### Table of maximum gap near the Fermi level, change in volume per atom and distance to the site's neighbours for point defects in crystals that contain zinc

This table gives calculated maximum gap near the Fermi level, change in volume per atom and distance to the site's neighbours for 15 point defects in crystals that contain zinc. The calculations used PBEsol and were run in the unnamed plane-wave code.

| crystal | crystal structure | defect | max. gap near the Fermi level (eV) | change in volume (%) | mean distance to neighbours (Å) |
|---|---|---|---|---|---|
| ZnS | P6_3mc | 25% Sn | 0.38 | 13.050 | 2.77 |
| ZnO | wurtzite | 12.5% Te | 0.78 | 6.669 | 2.30 |
| CaZn3O4 | R3m | 6.25% F | 0.98 | 1.945 | 2.18 |
| Zn3P2 | P4_2/nmc | Se-doped, cell of 40 atoms | 0.29 | 1.012 | 2.46 |
| ZnGa2O4 | spinel | Cd-doped, cell of 56 atoms | 2.38 | 1.301 | 2.11 |
| Zn3HgS4 | P-4m2 | P-doped, +1.2% biaxial strain in the (001) plane, cell of 32 atoms | 0.97 | 0.396 | 2.31 |
| ZnHgS2 | P6_3mc | Se-doped, cell of 32 atoms | 0.37 | 0.947 | 2.50 |
| ZnTe | wurtzite | Pd-doped, cell of 36 atoms | 0.92 | −0.487 | 2.60 |
| Zn3Cd3TeSe5 | P3m1 | Au-doped, cell of 48 atoms | 0.38 | 0.321 | 2.58 |
| MgZnO2 | P3m1 | La-doped, cell of 36 atoms | 1.58 | 4.411 | 2.26 |
| Zn6TeSe3S2 | P2 | N-doped, cell of 24 atoms | 0.31 | −5.428 | 1.97 |
| ZnH4SeN2 | P2_1 | Cd-doped, cell of 32 atoms | 2.22 | 3.462 | 2.30 |
| ZnAg2SiTe4 | I-4 | Ga-doped, cell of 40 atoms | 0.56 | 0.144 | 2.62 |
| MgZn5Te3S3 | Pm | Li-doped, cell of 24 atoms | 0.71 | −0.924 | 2.53 |
| ZnSiN2 | I-42d | Al-doped, cell of 32 atoms | 3.05 | −0.068 | 1.94 |

Within this set, the maximum gap near the Fermi level does not follow the change in volume per atom in any recognizable way. For the 5 crystals that contain tellurium, the mean change in volume per atom comes to −1.275 %, whereas the other crystals average 3.312 %.